# Maximum atomic spin moment and defect formation energy of point defects in crystals that contain germanium

The maximum atomic spin moment and defect formation energy of 10 point defects in crystals that contain germanium are collected here. Each value is the result of a calculation with PBEsol in Quantum ESPRESSO.

```
crystal    crystal structure                                      defect  max. spin moment of an atom (μB)  defect formation energy (eV)
FeCo2Ge              Heusler         Fe-on-Co antisite, cell of 32 atoms                              2.81                         −0.21
Co2GeO4               spinel         Co-on-Ge antisite, cell of 28 atoms                              2.50                          2.09
MnAlGe                P4/nmm         Al-on-Mn antisite, cell of 24 atoms                              1.99                          0.85
ZrGe3O8                 Pmmm  Ge vacancy (site 3 of 3), cell of 35 atoms                              0.62                         10.60
SiGeSn2O8               Cmm2  Sn vacancy (site 1 of 2), cell of 23 atoms                              0.52                         10.97
Si3Ge3N8                  C2  Si vacancy (site 2 of 2), cell of 27 atoms                              0.43                         10.53
Zn2GeSnO6                 R3                Sn vacancy, cell of 39 atoms                              0.33                          9.34
Si5GeN8                  I-4  N vacancy (next to 3 Si), cell of 27 atoms                              0.08                          5.31
ZnCu2GeS4              I-42m                Ge vacancy, cell of 31 atoms                              0.00                          3.31
SiGe6Sn5                P3m1  Ge vacancy (site 4 of 6), cell of 35 atoms                              0.00                          1.09
```

Sorted by maximum atomic spin moment, the crystals show no orderly pattern in their defect formation energies.

The defects carry no charge. Atoms removed or added are exchanged with the pure elements.